Listed below are 11 crystals with the rock-salt structure together with their product of resistivity and mean free path, Drude plasma energy and volume per atom. These values were obtained from calculations with PBE performed in Quantum ESPRESSO.

| crystal | resistivity × mean free path (×10⁻¹⁶ Ω m²) | Drude plasma energy (eV) | volume per atom (Å³) |
|---|---|---|---|
| HfN | 6.6 | 9.11 | 11.7 |
| TaC | 7.0 | 8.19 | 11.2 |
| TiN | 6.1 | 7.68 | 9.6 |
| NbC | 7.2 | 7.43 | 11.3 |
| ZrB | 7.3 | 6.71 | 14.7 |
| ScS | 8.7 | 6.53 | 17.8 |
| ScSe | 9.6 | 5.87 | 20.5 |
| ZrC | 31.7 | 3.16 | 13.0 |
| ScAs | 41.8 | 2.90 | 20.6 |
| YSb | 58.7 | 2.45 | 29.8 |
| TiGe | 34.7 | 2.31 | 17.5 |

A tendency was apparent for the product of resistivity and mean free path to be larger in crystals whose volume per atom was larger. A comparison of ScS and ZrC gave a contrary result: ScS had a larger volume per atom (17.8 Å³, against 13.0 Å³ for ZrC), but its product of resistivity and mean free path was smaller (8.7 ×10⁻¹⁶ Ω m², against 31.7 ×10⁻¹⁶ Ω m²).

The crystals ScSe and ScAs had nearly the same volume per atom (20.5 Å³ and 20.6 Å³) but clearly different values of product of resistivity and mean free path (9.6 ×10⁻¹⁶ Ω m² and 41.8 ×10⁻¹⁶ Ω m²). The largest volume per atom in the table was found for YSb (29.8 Å³), the smallest for TiN (9.6 Å³). The 3 crystals that contain carbon had a mean volume per atom of 11.8 Å³, against 17.8 Å³ for the others. PBE is known to give somewhat larger volumes than measurement, leading to slightly underestimated densities.